## Computed maximum gap near the Fermi level and substitution energy of point defects in crystals that contain sodium

This table covers 7 point defects in crystals that contain sodium. For each crystal it gives maximum gap near the Fermi level and substitution energy, as calculated with PBE in Quantum ESPRESSO 7.5.

| crystal | crystal structure | defect | max. gap near the Fermi level (eV) | substitution energy (eV) |
|---|---|---|---|---|
| Na2ZnGeO4 | C2/m | In-doped, cell of 32 atoms | 1.532 | 1.12 |
| NaYF4 | R-3m | Sc-doped, cell of 24 atoms | 5.973 | 0.89 |
| KNaTa2O6 | P4/mmm | Nb-doped, cell of 30 atoms | 2.034 | 0.71 |
| Na3Ag2Cl5 | R-3m | Br-doped, cell of 30 atoms | 2.630 | 0.42 |
| KNaTiF6 | F-43m | Cs-doped, cell of 36 atoms | 4.809 | 0.09 |
| Na3Sb | P6_3/mmc | Ca-doped, cell of 24 atoms | 0.341 | 0.02 |
| NaBr | rock salt | Cl-doped, cell of 32 atoms | 4.095 | -0.34 |

At 5.973 eV, Sc-doped NaYF4 has the largest maximum gap near the Fermi level in the table. At the other end stands Ca-doped Na3Sb, with 0.341 eV. Sorting the table by the substitution energy does not bring the maximum gaps near the Fermi level into any clear order.